### Data memo: change in volume per atom and substitution energy of titanium-doped crystals

For each of 9 titanium-doped crystals, the change in volume per atom and substitution energy were calculated with SevenNet-l3i5 using SevenNet and are given in the table below.

| crystal | crystal structure | defect | change in volume (%) | substitution energy (eV) |
|---|---|---|---|---|
| HfNbCN | R3m | Ti-doped, cell of 28 atoms | -0.69 | -1.17 |
| TaNbN2 | Imm2 | Ti-doped, cell of 36 atoms | -0.42 | -0.82 |
| NbAlRu2 | Heusler | Ti-doped, cell of 32 atoms | -0.68 | -0.72 |
| GaCuSe2 | I-42d | Ti-doped, cell of 32 atoms | 0.42 | -0.62 |
| ScTaB4 | Pmmm | Ti-doped, cell of 24 atoms | -1.78 | -0.17 |
| MoGe2 | I4/mmm | Ti-doped, +1% biaxial strain in the (001) plane, cell of 27 atoms | 0.60 | -0.12 |
| Lu2Al8Co | P4/mmm | Ti-doped, cell of 33 atoms | -1.94 | 0.22 |
| Hf5NbCN5 | P3m1 | Ti-doped, cell of 36 atoms | -0.30 | 0.28 |
| Hf3N4 | I-43d | Ti-doped, cell of 28 atoms | -0.93 | 1.03 |

The substitution energy ranges from -1.17 eV for Ti-doped HfNbCN to 1.03 eV for Ti-doped Hf3N4. No clear relation between the substitution energy and the change in volume per atom is apparent in these data. Mean substitution energy: -0.61 eV for the 4 crystals that contain niobium, 0.07 eV for the rest. The energies given are for neutral defects. Atoms added or removed are exchanged with the pure elements.